## Crystals that contain gallium and their calculated shear modulus, mean nearest-neighbour distance and transverse speed of sound

Using MACE 0.3.16 with MACE-MPA-0, we computed the shear modulus, mean nearest-neighbour distance and transverse speed of sound of 10 crystals that contain gallium, and the table reports the results. Only the mean atomic mass is not a computed quantity here, as it is determined by the formula.

```
crystal             shear modulus (GPa)  mean nearest-neighbour distance (Å)  transverse speed of sound (km/s)  mean atomic mass (u)
Y4GaAgHg2 (R-3m)                   24.6                                3.154                               1.8                116.80
GaIn3As4 (Pmm2)                    22.4                                2.593                               2.1                 89.23
Ga4SiGeSe2 (I-4)                   20.0                                2.444                               2.1                 67.19
Ga3Fe3N4Cl4 (Imm2)                 21.4                                2.077                               2.2                 41.04
AlGa2InSbAs3 (Cm)                  26.6                                2.526                               2.3                 78.47
Ga4Sb3P (P-43m)                    28.0                                2.514                               2.3                 84.39
Al3Ga2InAs6 (P31m)                 30.1                                2.498                               2.6                 65.40
NbGaPb2O6 (P4/mmm)                 73.4                                2.148                               2.9                 67.30
GaFe2Si (P-6m2)                    75.4                                2.416                               3.5                 52.37
Al5GaP3N3 (Cm)                     43.3                                2.070                               3.7                 28.30
```

The values of the transverse speed of sound span a range between Y4GaAgHg2, at 1.8 km/s, and Al5GaP3N3, at 3.7 km/s. As a rule, though not without exceptions, the crystals with the higher transverse speeds of sound also show the higher shear moduli. Ga3Fe3N4Cl4 runs against this trend. Its transverse speed of sound is higher than that of Y4GaAgHg2 (2.2 km/s against 1.8 km/s), yet its shear modulus is lower (21.4 GPa against 24.6 GPa).